**Density of states near the Fermi level and maximum atomic spin moment of point defects in crystals that contain iron**

The table collects r2SCAN results from the unnamed code for the density of states near the Fermi level and maximum atomic spin moment of 11 point defects in crystals that contain iron.

```
crystal       crystal structure                               defect  DOS within 0.4 eV of the Fermi level (states/eV per atom)  max. spin moment of an atom (μB)
Al2Fe6C                  P4/mmm           Mn-doped, cell of 36 atoms                                                      0.669                             2.700
AlFe3                     Fm-3m           Hg-doped, cell of 32 atoms                                                      0.746                             2.705
GaFe3                     Fm-3m                             12.5% Sn                                                      0.752                             2.742
FeCo2Ni                    P3m1         Ni vacancy, cell of 35 atoms                                                      0.761                             2.850
ScFeGe                    P-62m           Cr-doped, cell of 27 atoms                                                      0.528                             2.903
BaFe2As2                 I4/mmm  Fe-on-As antisite, cell of 25 atoms                                                      0.672                             2.942
FeNi                     P4/mmm         Ni vacancy, cell of 31 atoms                                                      0.634                             2.993
Ba2FeBiO6                 Fm-3m     H interstitial, cell of 31 atoms                                                      0.134                             3.231
Fe2Ni3Pt3                  Pmm2                             8.33% Pd                                                      0.588                             3.406
Sr2Fe2Se2OF2             I4/mmm         Fe vacancy, cell of 35 atoms                                                      0.191                             3.629
Fe2TeO6                P4_2/mnm           Se-doped, cell of 36 atoms                                                      0.071                             3.964
```

A larger maximum atomic spin moment largely goes together with a lower density of states near the Fermi level, though not for every pair of crystals. The Ni vacancy in FeCo2Ni departs from this trend: its maximum atomic spin moment is larger than that of Mn-doped Al2Fe6C (2.850 μB against 2.700 μB), yet its density of states near the Fermi level is higher (0.761 states/eV per atom against 0.669 states/eV per atom). The Ni vacancy in FeNi also departs from the trend. It has the larger maximum atomic spin moment (2.993 μB against 2.903 μB for Cr-doped ScFeGe), yet its density of states near the Fermi level is higher (0.634 states/eV per atom against 0.528 states/eV per atom).